The table lists the band gaps of 13 crystals that contain oxygen, calculated with RPBE in ABINIT 10.8.3. The crystal structures used here had been relaxed beforehand with PBE. The column for the mean atomic mass is derived from the chemical formula of each crystal. Calculated band gaps from RPBE usually fall below the measured ones.

| crystal | mean atomic mass (u) | band gap (eV) |
|---|---|---|
| SiO2 (P4_12_12) | 20.0 | 5.7 |
| SiO2 (C222_1) | 20.0 | 5.7 |
| SiO2 (C2/c) | 20.0 | 5.7 |
| YAlO3 (R-3c) | 32.8 | 5.1 |
| Zr2GeO6 (C2) | 39.0 | 4.7 |
| ZrSiO4 (P2_1) | 30.6 | 4.5 |
| YTaO4 (P2/c) | 55.6 | 4.1 |
| LaAlO3 (R-3c) | 42.8 | 4.1 |
| Cs2HgO2 (I4/mmm) | 99.7 | 2.2 |
| SnSiO4 (Cmmm) | 35.1 | 1.8 |
| GaInBi2O6 (R3) | 69.8 | 1.8 |
| GaInO3 (R-3) | 46.5 | 1.5 |
| SiPb3O8 (Cmmm) | 64.8 | 0.0 |

For most crystals in the table, a larger band gap is accompanied by a lower mean atomic mass. Against this tendency, the mean atomic mass of YTaO4 (55.6 u) is higher than that of SnSiO4 (35.1 u), even though the band gap of YTaO4 (4.1 eV) is larger than that of SnSiO4 (1.8 eV).